Maximum shift of a host atom, defect formation energy and density of states near the Fermi level in a set of point defects in crystals that contain tungsten

All of the numbers in the following table come from calculations with r2SCAN, run in the unnamed code. They give the maximum shift of a host atom, defect formation energy and density of states near the Fermi level of 10 point defects in crystals that contain tungsten.

| crystal | crystal structure | defect | max. shift of a host atom (Å) | defect formation energy (eV) | DOS within 0.4 eV of the Fermi level (states/eV per atom) |
|---|---|---|---|---|---|
| Ta3WMo2 | Amm2 | Ta-on-Mo antisite (14-fold site), cell of 36 atoms | 0.038 | 0.0 | 0.70 |
| WMoC | I-4m2 | H interstitial, cell of 31 atoms | 0.050 | 0.1 | 0.38 |
| WMoB | P3m1 | W-on-Mo antisite, cell of 27 atoms | 0.003 | 0.0 | 0.37 |
| W3Mo5N8 | Cm | N vacancy (site 3 of 6), cell of 31 atoms | 0.182 | 2.2 | 0.37 |
| IrWO4 | I4_1md | W vacancy, cell of 23 atoms | 0.379 | 3.4 | 0.34 |
| WN | P6_3/mmc | N vacancy, cell of 31 atoms | 0.045 | 0.8 | 0.33 |
| Ta2WMoP4 | Amm2 | C interstitial, cell of 25 atoms | 0.143 | 3.6 | 0.30 |
| WP2 | Cmc2_1 | P vacancy (5-fold site), cell of 35 atoms | 0.169 | 2.7 | 0.30 |
| W5Mo2C7 | Cm | C vacancy (site 6 of 7), cell of 41 atoms | 0.048 | 2.4 | 0.18 |
| TiW2CN2 | P-6m2 | W-on-Ti antisite, cell of 24 atoms | 0.021 | 2.4 | 0.13 |

There is a clear inverse trend between the density of states near the Fermi level and the defect formation energy. On the whole, the crystals with a higher density of states near the Fermi level show a lower defect formation energy. We should not expect the rule to hold for every pair. For the W vacancy in IrWO4 and the C vacancy in W5Mo2C7, the density of states near the Fermi level values are 0.34 states/eV per atom and 0.18 states/eV per atom, so the W vacancy in IrWO4 has the higher one, but the defect formation energy values are 3.4 eV and 2.4 eV, and the defect formation energy of the W vacancy in IrWO4 is higher. Reading down the column, we find that the density of states near the Fermi level is highest for the Ta-on-Mo antisite in Ta3WMo2, at 0.70 states/eV per atom, and lowest for the W-on-Ti antisite in TiW2CN2, at 0.13 states/eV per atom. It can also help to split the table into groups. The 3 crystals that contain carbon have a mean density of states near the Fermi level of 0.23 states/eV per atom, while the rest have a mean of 0.39 states/eV per atom. The defect energies shown are for neutral defects, with atoms exchanged with the pure elements.